Densities of states near the Fermi level of crystals that contain zirconium

This table holds calculated densities of states near the Fermi level for 13 crystals that contain zirconium. The method is rSCAN, and the program is VASP 6.6.1. Before these calculations, the structures had been relaxed with PBE. The mean atomic mass is read off the formula. It is not an output of the calculations.

| crystal | mean atomic mass (u) | DOS within 0.2 eV of the Fermi level (states/eV per atom) |
|---|---|---|
| ZrAl2 (Fddd) | 48.4 | 0.747 |
| ZrSb2 (Fddd) | 111.6 | 0.621 |
| ZrWSe5 (I4mm) | 95.7 | 0.539 |
| ZrTiInN (P-6m2) | 67.0 | 0.495 |
| ZrNb3N4 (R-3m) | 53.2 | 0.420 |
| ZrHfRu3N5 (Imm2) | 64.3 | 0.403 |
| ZrWBC (R3m) | 74.5 | 0.382 |
| ZrHf2Si2N5 (I4/mmm) | 57.4 | 0.322 |
| Zr4HfCN4 (R3m) | 61.1 | 0.305 |
| ZrHfN2 (Pmmn) | 74.4 | 0.304 |
| ZrHf2Cr2N5 (I4/mmm) | 62.2 | 0.293 |
| ZrHf3N4 (R-3m) | 85.3 | 0.286 |
| ZrInCN (P4/mmm) | 58.0 | 0.184 |

The density of states near the Fermi level ranges from 0.184 states/eV per atom for ZrInCN up to 0.747 states/eV per atom for ZrAl2. No clear link between the density of states near the Fermi level and the mean atomic mass shows up in these rows. Split the table: 9 crystals contain nitrogen. Their mean density of states near the Fermi level is 0.335 states/eV per atom, against 0.572 states/eV per atom for the rest.